## Point defects in crystals that contain niobium compared by density of states near the Fermi level and distance to the site's neighbours

For 13 point defects in crystals that contain niobium the table gives density of states near the Fermi level and distance to the site's neighbours, each value calculated at the GFN1-xTB level with tblite 0.8.0.

<table>
<tr><th>crystal</th><th>crystal structure</th><th>defect</th><th>DOS within 0.4 eV of the Fermi level (states/eV per atom)</th><th>mean distance to neighbours (Å)</th></tr>
<tr><td>NbW3S8</td><td>Imm2</td><td>6.25% Cl</td><td>0.202</td><td>2.4977</td></tr>
<tr><td>NbW2MoS8</td><td>P3m1</td><td>Bi-doped, cell of 36 atoms</td><td>0.327</td><td>2.6448</td></tr>
<tr><td>TaNbW2S8</td><td>–</td><td>Cl-doped, sheet, cell of 36 atoms</td><td>0.415</td><td>2.5738</td></tr>
<tr><td>NbSi3C4</td><td>P3m1</td><td>Ta-doped, cell of 32 atoms</td><td>0.421</td><td>2.1424</td></tr>
<tr><td>NbMo3Se4S4</td><td>P3m1</td><td>As-doped, cell of 36 atoms</td><td>0.431</td><td>2.6099</td></tr>
<tr><td>NbMoS4</td><td>–</td><td>25% Bi, sheet</td><td>0.434</td><td>2.6107</td></tr>
<tr><td>NbWSeS3</td><td>–</td><td>16.7% Cl, sheet</td><td>0.481</td><td>2.5798</td></tr>
<tr><td>NbWMo2Se8</td><td>P3m1</td><td>16.7% Al</td><td>0.503</td><td>2.5394</td></tr>
<tr><td>NbMo3S8</td><td>P-6m2</td><td>12.5% P</td><td>0.547</td><td>2.5468</td></tr>
<tr><td>NbMoSe4</td><td>–</td><td>25% Ga, sheet</td><td>0.580</td><td>2.5951</td></tr>
<tr><td>NbS2</td><td>–</td><td>Bi-doped, sheet, cell of 36 atoms</td><td>0.718</td><td>2.5400</td></tr>
<tr><td>NbSeS</td><td>–</td><td>14.3% Bi, sheet</td><td>0.831</td><td>2.6918</td></tr>
<tr><td>NbSe2</td><td>–</td><td>4.17% P, sheet</td><td>0.954</td><td>2.4018</td></tr>
</table>

If you try to line up the distances to the site's neighbours against the densities of states near the Fermi level, no clear pattern comes out for these crystals. If you run down the column, NbSe2 with 4.17% P has the highest density of states near the Fermi level at 0.954 states/eV per atom, and NbW3S8 with 6.25% Cl has the lowest at 0.202 states/eV per atom. If you split the table, the 5 crystals that contain tungsten come to a mean density of states near the Fermi level of 0.386 states/eV per atom, and the rest to 0.614 states/eV per atom.